### Crystals of three elements compared by densities of states near the Fermi level

Take 13 crystals of three elements. Their densities of states near the Fermi level were worked out with LAK in VASP, and that is what the table shows. All crystal structures had been relaxed with r2SCAN before these calculations were run. We didn't calculate the mean atomic mass. You can read it off the chemical formula.

```
crystal   structure  DOS within 0.2 eV of the Fermi level (states/eV per atom)  mean atomic mass (u)
AgSn2As2       R-3m                                                      0.299                 99.03
CrMoN2        P-3m1                                                      0.639                 43.99
AuSn2Pb2       Ccc2                                                      0.479                169.76
Si2GePb5         Cm                                                      0.154                145.60
CoPtSi2        P2_1                                                      0.366                 77.55
Zr3TiC4       Pm-3m                                                      0.103                 46.20
TaNbS5           Pm                                                      0.507                 62.02
Co3PdSi4         R3                                                      0.426                 49.44
TiMoN2     P6_3/mmc                                                      0.421                 42.96
Zn3SiSe        P3m1                                                      0.150                 60.64
Zr2HfSe6      P-3m1                                                      0.218                 92.75
LaGa5Ir      P4/mmm                                                      0.274                 97.11
Hf2Nb3N5       R-3m                                                      0.385                 70.57
```

CrMoN2 comes out with the highest density of states near the Fermi level in the table, 0.639 states/eV per atom, while Zr3TiC4 has the lowest, 0.103 states/eV per atom. If you try to line up the densities of states near the Fermi level against the mean atomic masses, no clear pattern comes out for these crystals. Of the crystals here, 3 contain nitrogen. Their mean density of states near the Fermi level is 0.482 states/eV per atom, against 0.298 states/eV per atom for the others.